### Point defects in crystals that contain tellurium: maximum gap near the Fermi level and change in volume per atom

Here are 12 point defects in crystals that contain tellurium with their maximum gap near the Fermi level and change in volume per atom. The values come from rVV10 calculations run in the unnamed plane-wave code.

```
crystal,crystal structure,defect,max. gap near the Fermi level (eV),change in volume (%)
WMoTe2S2,Cm,"Al-doped, cell of 36 atoms",0.33,0.544
MoTe2,P6_3/mmc,2.78% Se,0.68,-0.513
WMoTeSe3,Cm,"Sb-doped, cell of 24 atoms",0.75,1.013
ScGe2SbTe5,P3m1,7.14% Li,0.53,-0.142
W2TeSe3,Imm2,"Ta-doped, cell of 24 atoms",0.76,0.532
Mo2Te3Se,P3m1,8.33% Sb,0.36,-0.692
GeBi2Te4,R-3m,"Zn-doped, cell of 28 atoms",0.66,-1.326
Ge2Sb4Te7Se,Cm,"Bi-doped, cell of 28 atoms",0.30,0.591
GeSb2Te4,R3m,"Pb-doped, cell of 28 atoms",0.24,1.907
Ge2Sb2Te5,P-3m1,12.5% Sn,0.29,-0.563
YSiTe3,P-31m,"P-doped, cell of 30 atoms",0.60,-2.458
WMo2Te4Se2,P-6m2,"V-doped, cell of 36 atoms",0.38,-0.227
```

Maximum gap near the Fermi level and change in volume per atom don't follow each other in any obvious way here. Of all the crystals here, Pb-doped GeSb2Te4 has the smallest maximum gap near the Fermi level, 0.24 eV, and Ta-doped W2TeSe3 the largest, 0.76 eV. Mean maximum gap near the Fermi level: 0.34 eV for the 4 crystals that contain antimony, 0.57 eV for all others.